**On the density and lattice parameter a of crystals with the fluorite structure**

We calculated the density and lattice parameter a of 9 crystals with the fluorite structure with PBE, using VASP 6.6.1, and the results are given below. PBE tends to overestimate volumes slightly, so the densities it gives are usually a little low.

```json
[
  {"crystal": "BeF2", "density (g/cm³)": 3.278, "a (Å)": 4.5667},
  {"crystal": "TiF2", "density (g/cm³)": 4.074, "a (Å)": 5.1922},
  {"crystal": "NiSi2", "density (g/cm³)": 4.716, "a (Å)": 5.4434},
  {"crystal": "SnF2", "density (g/cm³)": 5.087, "a (Å)": 5.8928},
  {"crystal": "ZnF2", "density (g/cm³)": 5.231, "a (Å)": 5.0821},
  {"crystal": "CdF2", "density (g/cm³)": 6.033, "a (Å)": 5.4913},
  {"crystal": "GeO2", "density (g/cm³)": 6.147, "a (Å)": 4.8354},
  {"crystal": "NiMo2", "density (g/cm³)": 8.747, "a (Å)": 5.7519},
  {"crystal": "LuH2", "density (g/cm³)": 9.302, "a (Å)": 5.0183}
]
```

The lowest density in the table belonged to BeF2 (3.278 g/cm³), the highest to LuH2 (9.302 g/cm³). The density and the lattice parameter a did not appear to be related in any clear way here.